The following table holds 13 crystals of three elements. For each of them the estimated Vickers hardness and Debye temperature were calculated with PBEsol, and the program used was VASP.

| crystal | estimated Vickers hardness (GPa) | elastic Debye temperature (K) |
|---|---|---|
| SiGe5N8 (I-4) | 16.2 | 663.4 |
| Al4P3N (P-43m) | 8.3 | 590.7 |
| Si2SnN4 (P2_1/m) | 10.0 | 559.8 |
| Ga4PN3 (P-43m) | 12.3 | 539.2 |
| Ga3InN4 (P-43m) | 13.2 | 531.1 |
| SiSn5C6 (P31m) | 15.1 | 527.9 |
| Ga3AsN2 (I-4m2) | 8.5 | 420.3 |
| Ga2In3P5 (Imm2) | 5.9 | 338.6 |
| Ga3As2N (P3m1) | 5.8 | 330.3 |
| Ga3InAs4 (P-4m2) | 5.6 | 299.5 |
| AlInAs2 (Pmn2_1) | 4.9 | 295.0 |
| In2PN (R3m) | 4.7 | 288.3 |
| In3AsP2 (I-4m2) | 4.6 | 273.5 |

If we compare two crystals, the one with the higher estimated Vickers hardness will in most cases also have the higher Debye temperature. One exception: SiSn5C6 has a higher estimated Vickers hardness than Al4P3N (15.1 GPa against 8.3 GPa), while its Debye temperature is lower (527.9 K against 590.7 K). The Debye temperature is highest for SiGe5N8, at 663.4 K, and lowest for In3AsP2, at 273.5 K. The mean Debye temperature is 583.7 K for the 3 crystals that contain silicon and 390.7 K for all the others.